**Calculated net spin moments per atom for crystals that contain germanium**

For 9 crystals that contain germanium, the net spin moments per atom were calculated with rSCAN using GPAW, and the results are collected in the table. All structures used here had first been relaxed with PBEsol. The mean atomic mass was taken from the chemical formula and was not calculated. Whether all of these crystals can be made was not settled by these calculations. Some of them exist only on paper.

| crystal | structure | net moment per atom (μB) | mean atomic mass (u) |
|---|---|---|---|
| Mn2Al2SiGe | P4mm | 0.67 | 44.1 |
| MnGeS2 | P4/mmm | 0.00 | 47.9 |
| MnAlGe | P4/nmm | 0.72 | 51.5 |
| TiCo6Si3Ge3 | P3m1 | 0.06 | 54.1 |
| TiCo6Si3Ge3 | P6mm | 0.06 | 54.1 |
| VCo6Si3Ge3 | P6mm | 0.16 | 54.4 |
| MnGe | P2_13 | 1.09 | 63.8 |
| CoGe | R-3m | 0.27 | 65.8 |
| MnGeTe2 | P4/mmm | 0.00 | 95.7 |

In this table, the mean atomic mass and the net spin moment per atom showed no clear relation.